The values in the following table are shear modulus and elastic constant C11 for 7 crystals that contain nitrogen, all computed with PBEsol in VASP 6.6.1.

```
crystal,shear modulus (GPa),C11 (GPa)
Li2AgN (P4/mmm),27.6,95.23
GaInN2 (P3m1),71.3,248.11
SiGe5N8 (I-4),107.5,283.37
YScIn2N4 (I-4m2),101.8,284.85
ScAl2GaN4 (P3m1),73.8,311.41
Hf2SiN4 (spinel),147.2,444.44
TiNbN2 (P4/mmm),174.0,531.31
```

There is a tendency for elastic constant C11 and shear modulus to go up together, with some exceptions. ScAl2GaN4 and SiGe5N8 go against this tendency. ScAl2GaN4 has the higher elastic constant C11 (311.41 GPa against 283.37 GPa), yet its shear modulus is lower (73.8 GPa against 107.5 GPa). The shear modulus is highest for TiNbN2, with 174.0 GPa, and lowest for Li2AgN, with 27.6 GPa.